Films that contain gallium: calculated band gap, electron affinity, surface energy and ionisation energy

The table lists the band gap, electron affinity, surface energy and ionisation energy of 17 films that contain gallium, calculated with PBE in VASP 6.6.1.

| crystal | crystal structure | film | band gap (eV) | electron affinity (eV) | surface energy (J/m²) | ionisation energy (eV) |
|---|---|---|---|---|---|---|
| Al5GaN6(10-10) | P31m | 9.4 Å | 2.75 | 3.08 | 2.202 | 5.831 |
| Al2GaInP4(010) | Cm | 4.0 Å | 2.09 | 3.69 | 0.591 | 5.780 |
| GaN(110) | zinc blende | 11.2 Å | 1.41 | 4.32 | 1.708 | 5.734 |
| Al4GaP5(100) | I-4 | 13.1 Å | 0.89 | 4.67 | 1.465 | 5.556 |
| AlGaInP3(010) | Cm | 6.0 Å | 0.67 | 4.79 | 0.767 | 5.465 |
| GaAlN2(100) | Pmn2_1 | 4.8 Å | 1.55 | 3.90 | 2.009 | 5.454 |
| GaIn2P3(100) | I-4m2 | 4.1 Å | 1.50 | 3.87 | 0.484 | 5.365 |
| GaP(110) | zinc blende | 13.6 Å | 1.03 | 4.27 | 0.752 | 5.303 |
| Ga3In2P5(010) | Cm | 8.0 Å | 1.34 | 3.96 | 0.623 | 5.301 |
| Al4GaAs5(11-20) | R3m | 6.1 Å | 0.34 | 4.95 | 0.723 | 5.287 |
| GaInN2(11-20) | R3m | 8.5 Å | 0.58 | 4.64 | 1.244 | 5.221 |
| GaInAs2(010) | Cm | 6.3 Å | 0.45 | 4.50 | 0.511 | 4.949 |
| Ga2SbAs(11-20) | P3m1 | 8.4 Å | 1.08 | 3.84 | 0.364 | 4.926 |
| AlGaIn2Sb4(11-20) | R3m | 4.6 Å | 1.12 | 3.78 | 0.318 | 4.901 |
| Ga5Sb2As3(010) | Cm | 8.4 Å | 0.85 | 3.92 | 0.472 | 4.766 |
| Ga5BiSb4(11-20) | R3m | 8.9 Å | 0.40 | 4.01 | 0.392 | 4.418 |
| BaLaGaO4(100) | I4mm | 7.9 Å | 2.11 | 2.30 | 0.770 | 4.407 |

Where the electron affinity is larger, the band gap is usually smaller. Al4GaP5(100) departs from this trend. Its electron affinity is larger than that of Ga5BiSb4(11-20) (4.67 eV against 4.01 eV), yet its band gap is larger (0.89 eV against 0.40 eV). A further exception involves GaN(110) and Ga5Sb2As3(010): GaN(110) has the larger electron affinity (4.32 eV against 3.92 eV for Ga5Sb2As3(010)), while its band gap (1.41 eV) is larger than that of Ga5Sb2As3(010) (0.85 eV). Al4GaAs5(11-20) has the largest electron affinity in the table, and BaLaGaO4(100) has the smallest electron affinity.